## Computed effective electron mass and band gap of selected crystals of four elements

The table below lists the effective electron mass and band gap of 7 crystals of four elements, calculated with PBEsol+D3 in GPAW. The calculations start from structures that had been relaxed beforehand with PBE+D3(BJ). The mean atomic mass follows from the formula, so it is not a calculated result.

| crystal | structure | electron mass (mₑ) | band gap (eV) | mean atomic mass (u) |
|---|---|---|---|---|
| SbI3ClF7 | P1 | 3.1 | 1.54 | 55.91 |
| Al4Te2SeS | P3m1 | 0.4 | 0.80 | 59.27 |
| Sb2SeSI2 | Pmn2_1 | 0.3 | 1.33 | 101.39 |
| LiAuICl | Pmm2 | 0.2 | 1.18 | 91.56 |
| NaAuICl | Pmm2 | 0.2 | 0.69 | 95.58 |
| Ga4Te2SeS | P3m1 | 0.1 | 0.41 | 80.64 |
| BiSbTeSe2 | R3m | 0.1 | 0.32 | 123.26 |

For the 4 crystals in the table that contain selenium, the mean effective electron mass comes to 0.2 mₑ. The remaining crystals have a mean of 1.2 mₑ. As a rule, though with some exceptions, the crystals with the larger effective electron masses also have the larger band gaps. Not every pair follows the pattern. For Al4Te2SeS and Sb2SeSI2, the effective electron masses are 0.4 mₑ and 0.3 mₑ, so Al4Te2SeS has the larger effective electron mass, yet the band gaps are 0.80 eV and 1.33 eV, and the band gap of Al4Te2SeS is the smaller one.

Band gaps calculated with PBEsol+D3 are usually smaller than measured ones.